# Table of maximum atomic spin moment and maximum gap near the Fermi level for point defects in crystals that contain oxygen

The table covers 12 point defects in crystals that contain oxygen. Their maximum atomic spin moment and maximum gap near the Fermi level were not measured but calculated, using PBEsol as implemented in GPAW.

| crystal | crystal structure | defect | max. spin moment of an atom (μB) | max. gap near the Fermi level (eV) |
|---|---|---|---|---|
| WMoO6 | P4/n | W vacancy, cell of 31 atoms | 0.23 | 0.2 |
| HfTi3O8 | P2 | 12.5% F | 0.38 | 2.8 |
| Zr3HfO8 | Amm2 | 6.25% N | 0.22 | 2.8 |
| YTaO4 | P2/c | As-doped, cell of 24 atoms | 0.24 | 1.2 |
| NaRhO2 | R-3m | Pt-doped, +0.75% biaxial strain in the (0001) plane, cell of 28 atoms | 0.46 | 0.9 |
| ZrO2 | Ccce | Nb-doped, +2% biaxial strain in the (110) plane, cell of 24 atoms | 0.69 | 3.2 |
| MoPO5 | P4/n | Ge-doped, cell of 28 atoms | 0.60 | 2.3 |
| ZrTi3O8 | Cm | Ti vacancy (site 3 of 3), cell of 35 atoms | 0.40 | 1.4 |
| HfTiO4 | Pmn2_1 | Sb-doped, cell of 24 atoms | 0.21 | 2.0 |
| ZrHfO4 | P-4m2 | Zr vacancy, +1% biaxial strain in the (001) plane, cell of 23 atoms | 0.40 | 3.3 |
| YIO | – | F-doped, sheet, cell of 24 atoms | 0.05 | 3.5 |
| CsPH2O4 | P2_1/m | H vacancy (1-fold site), cell of 31 atoms | 0.34 | 4.9 |

In this set, the maximum atomic spin moment did not follow the maximum gap near the Fermi level in any clear way. Nb-doped ZrO2 came out with the largest maximum atomic spin moment (0.69 μB), while F-doped YIO had the smallest (0.05 μB).